# Table of effective electron mass, mean nearest-neighbour distance and minimum direct gap: crystals of space group Cm

Calculated with PBE in VASP: effective electron mass, mean nearest-neighbour distance and minimum direct gap of 15 crystals of space group Cm. Mean atomic masses come from the formulas, not from the calculations.

| crystal | electron mass (mₑ) | mean atomic mass (u) | mean nearest-neighbour distance (Å) | minimum direct gap (eV) |
|---|---|---|---|---|
| Cd2Pb8Te5S5 | 0.267 | 134.0 | 2.8706 | 1.0 |
| ZnPb2Se2S | 0.319 | 111.6 | 2.5685 | 1.4 |
| Zn3HgTe2SeS | 0.049 | 95.4 | 2.5158 | 0.3 |
| Mg3Hg3Se5S | 0.049 | 91.8 | 2.5791 | 0.3 |
| HfGePb2N4 | 0.545 | 90.2 | 2.0264 | 2.3 |
| Mg2Cd2TeSe3 | 0.133 | 79.7 | 2.6469 | 1.0 |
| Al3GaB2As6 | 0.215 | 51.8 | 2.2526 | 0.4 |
| Mg2HgO3 | 0.281 | 49.5 | 2.0205 | 0.6 |
| AlGa5N6 | 0.183 | 38.3 | 1.9450 | 2.1 |
| YScAl2N4 | 0.378 | 30.5 | 2.0715 | 1.8 |
| Sc2AlGaN4 | 0.412 | 30.3 | 2.1225 | 1.5 |
| Al2SiGeO7 | 0.447 | 24.2 | 1.7141 | 3.5 |
| Si4SN4O | 0.788 | 21.6 | 1.7493 | 4.8 |
| Al2B3P2N3 | 0.455 | 19.0 | 1.7186 | 1.6 |
| CaMgC4 | 0.516 | 18.7 | 1.6311 | 3.0 |

2.8706 Å for Cd2Pb8Te5S5 is the largest mean nearest-neighbour distance listed. The smallest is 1.6311 Å, for CaMgC4. The table shows a tendency: a higher mean atomic mass goes mostly with a larger mean nearest-neighbour distance. Zn3HgTe2SeS and Mg2Cd2TeSe3 go against this. Zn3HgTe2SeS has the higher mean atomic mass (95.4 u against 79.7 u), yet its mean nearest-neighbour distance is smaller: 2.5158 Å against 2.6469 Å.